### Minimum direct gaps across crystals of two elements

We calculated the minimum direct gaps of 9 crystals of two elements with LDA, using Elk 10.4.9, and collect the values below. Before these calculations, all structures were relaxed with a different method, HSE06. The mean atomic mass listed here is derived from the formula rather than calculated.

| crystal | minimum direct gap (eV) | mean atomic mass (u) |
|---|---|---|
| SiC (zinc blende) | 4.520 | 20 |
| Rb2O (antifluorite) | 1.913 | 62 |
| CdSe (zinc blende) | 0.265 | 96 |
| ZnTe (P6_3mc) | 0.924 | 96 |
| BaO (NiAs type) | 2.427 | 77 |
| WO3 (ReO3 type) | 1.597 | 58 |
| BP (zinc blende) | 3.394 | 21 |
| Cu2O (Pn-3m) | 0.501 | 48 |
| PbSe (rock salt) | 0.261 | 143 |

In most pairs of crystals, the one with the higher mean atomic mass has the smaller minimum direct gap. BaO and Cu2O go against this tendency. BaO has the higher mean atomic mass (77 u against 48 u), yet its minimum direct gap, 2.427 eV, is larger than that of Cu2O, 0.501 eV.